Calculated electron affinity and band gap for films with (001) faces

This entry lists 6 films with (001) faces together with their electron affinity and band gap, which I obtained from PBE+D4 calculations in CP2K. The crystal structures were relaxed beforehand with PBEsol, not with the method used here.

| crystal | crystal structure | film | electron affinity (eV) | band gap (eV) |
|---|---|---|---|---|
| KF(001) | rock salt | 21.3 Å | 0.64 | 5.4 |
| SrO(001) | rock salt | 15.4 Å | 0.83 | 2.7 |
| CsCNO(001) | Pnma | 11.2 Å | 1.11 | 4.5 |
| Li2HIO(001) | Pnma | 9.7 Å | 1.88 | 3.9 |
| AlN(001) | rock salt | 4.0 Å | 1.91 | 3.2 |
| Na2S(001) | Pnma | 12.5 Å | 2.01 | 1.9 |

Of all entries, Na2S(001) comes out with the largest electron affinity (2.01 eV), while KF(001) has the smallest (0.64 eV). Crystals with a larger electron affinity mostly have a smaller band gap, though not without exceptions. Compare Li2HIO(001) with SrO(001): the first has the larger electron affinity (1.88 eV against 0.83 eV) and still the larger band gap (3.9 eV against 2.7 eV).